Listed here are 7 crystals with the Heusler structure, each with its elastic constant C12, elastic constant C44 and density as calculated in VASP 6.6.1 at the AM05 level.

\begin{tabular}{lrrr}
\hline
crystal & C12 (GPa) & C44 (GPa) & density (g/cm³) \\
\hline
KAg2Sb & 39 & 10.09 & 6.85 \\
LiPd2Pb & 108 & 47.21 & 10.96 \\
FeRu2Sn & 177 & 117.45 & 10.85 \\
LiPd2Ge & 137 & 78.07 & 9.04 \\
KLi2Sb & 9 & 11.27 & 3.16 \\
FeRu2Pb & 168 & 92.80 & 12.85 \\
LiPd2Si & 145 & 85.36 & 8.14 \\
\hline
\end{tabular}

Of all the crystals in the table, FeRu2Pb has the highest density at 12.85 g/cm³, while KLi2Sb has the lowest at 3.16 g/cm³. Sorting the table by density shows the elastic constant C12 mostly rising with it, so crystals with a higher density usually have a higher elastic constant C12.

One exception to this is LiPd2Pb, which has a higher density than LiPd2Si (10.96 g/cm³ against 8.14 g/cm³), yet its elastic constant C12 of 108 GPa is lower than the 145 GPa of LiPd2Si. LiPd2Pb and FeRu2Sn have nearly the same density, 10.96 g/cm³ and 10.85 g/cm³, yet their elastic constant C12 differs clearly, at 108 GPa and 177 GPa.